We report here the energy above the bulk, layer spacing, mean nearest-neighbour distance and density of states near the Fermi level of 9 sheets that contain iron, as calculated at the rev-vdW-DF2 level in VASP 6.6.1.

| crystal | form | energy above the bulk (J/m²) | layer spacing (Å) | mean nearest-neighbour distance (Å) | DOS within 0.2 eV of the Fermi level (states/eV per atom) |
|---|---|---|---|---|---|
| Fe2PCl | 3 layers | 0.45 | 5.70 | 2.317 | 0.675 |
| FeCoPBr | 3 layers | 0.52 | 5.20 | 2.208 | 0.697 |
| Fe2PBr | 4 layers | 0.54 | 5.82 | 2.345 | 0.698 |
| VFeBr6 | 2 layers | 0.25 | 6.00 | 2.512 | 1.468 |
| FeBr2 | 5 layers | 0.25 | 6.25 | 2.602 | 0.939 |
| FeI2 | 4 layers | 0.25 | 6.72 | 2.803 | 1.105 |
| Fe2AsI | 4 layers | 0.57 | 6.14 | 2.480 | 0.638 |
| Fe2TeSe | 2 layers | 0.47 | 6.20 | 2.432 | 0.693 |
| FeTe | 4 layers | 0.44 | 6.53 | 2.561 | 0.692 |

The energy above the bulk broadly decreases as the mean nearest-neighbour distance increases across the table. The comparison of Fe2AsI with Fe2PCl runs counter to this trend. Although Fe2AsI has the larger mean nearest-neighbour distance of the two (2.480 Å against 2.317 Å), its energy above the bulk is higher (0.57 J/m² against 0.45 J/m²). Crystals that contain phosphorus, of which there are 3, show a mean energy above the bulk of 0.50 J/m², against 0.37 J/m² for the rest of the table.